## Computed electron affinity, ionisation energy, surface energy and band gap of selected films that contain oxygen

This brief collects calculated values of electron affinity, ionisation energy, surface energy and band gap for 14 films that contain oxygen. All calculations were done with PBEsol in GPAW.

```
crystal           crystal structure    film  electron affinity (eV)  ionisation energy (eV)  surface energy (J/m²)  band gap (eV)
BeO(001)                   P4_2/mnm  12.1 Å                   0.743                   6.787                   2.30            6.0
HfO2(100)                  P4_2/nmc  14.2 Å                   1.951                   5.705                   1.29            3.8
KIO3(100)                    P2_1/m   8.3 Å                   2.798                   6.263                   0.27            3.5
BaTa2O6(100)                   Pbam   6.1 Å                   2.874                   5.691                   0.88            2.8
MgPbO2(100)                  P4/nmm   8.0 Å                   3.164                   4.942                   0.75            1.8
ScInO3(0001)                    R-3  14.4 Å                   3.323                   6.285                   1.24            3.0
NaAgO(110)             half-Heusler   5.9 Å                   3.384                   3.784                   0.30            0.4
NaNbO3(11-20)                   R3c  11.0 Å                   3.994                   6.515                   0.91            2.5
TiO2(001)                    rutile   4.4 Å                   4.001                   5.394                   2.10            1.4
MgZn2CdO4(11-20)               P3m1   5.0 Å                   4.239                   5.854                   1.03            1.6
SiGeN2O(010)                     Cm   7.5 Å                   4.687                   6.317                   1.98            1.6
ZnCdO2(100)                  Pmn2_1   6.8 Å                   5.000                   5.900                   0.85            0.9
NbPO5(100)                   P4/nmm  12.9 Å                   5.397                   7.818                   1.21            2.4
Zn2GeO4(110)                  I-42d  10.1 Å                   6.115                   7.850                   0.99            1.7
```

In most cases, a crystal whose electron affinity is larger has a smaller band gap. For NbPO5(100) and NaAgO(110), the relation is reversed. The electron affinity of NbPO5(100) is larger (5.397 eV against 3.384 eV), but its band gap is larger (2.4 eV against 0.4 eV). The electron affinity of ScInO3(0001), 3.323 eV, is close to the 3.384 eV of NaAgO(110). Their values of the band gap are well apart, 3.0 eV and 0.4 eV. Of all entries, NaAgO(110) shows the smallest band gap, 0.4 eV, while BeO(001) shows the largest, 6.0 eV. The 3 crystals that contain zinc have a mean band gap of 1.4 eV, while the others have a mean of 2.7 eV.